### Minimum optical phonon frequency and formation energy of crystals that contain tantalum

Below are minimum optical phonon frequency and formation energy of 9 crystals that contain tantalum. All values were calculated with PBEsol in the unnamed code.

| crystal | min. optical phonon at Γ (cm⁻¹) | formation energy (eV/atom) |
|---|---|---|
| ScTaO4 (Pnc2) | 133 | -3.2474 |
| TiTaAl6 (P4/mmm) | 140 | -0.3685 |
| Ta6NbC7 (Immm) | 100 | -0.6811 |
| K3Ta2NbS9 (P4/mmm) | 15 | -1.0319 |
| Ta5RuW4 (P4/mmm) | 46 | -0.1742 |
| TaMoN2 (P-6) | 140 | -0.8965 |
| TaPb2BiO6 (P4/mmm) | -212 | -1.5272 |
| TaAl2N3O (Immm) | -482 | -0.5485 |
| YTaO4 (C2/c) | 116 | -3.3379 |

Among the 4 crystals that contain oxygen, the mean minimum optical phonon frequency is -111 cm⁻¹. Among the others it is 88 cm⁻¹. In this table the formation energy and the minimum optical phonon frequency show no clear relation.

Where the table shows a negative frequency, the mode is imaginary. The structure in this form is then not stable.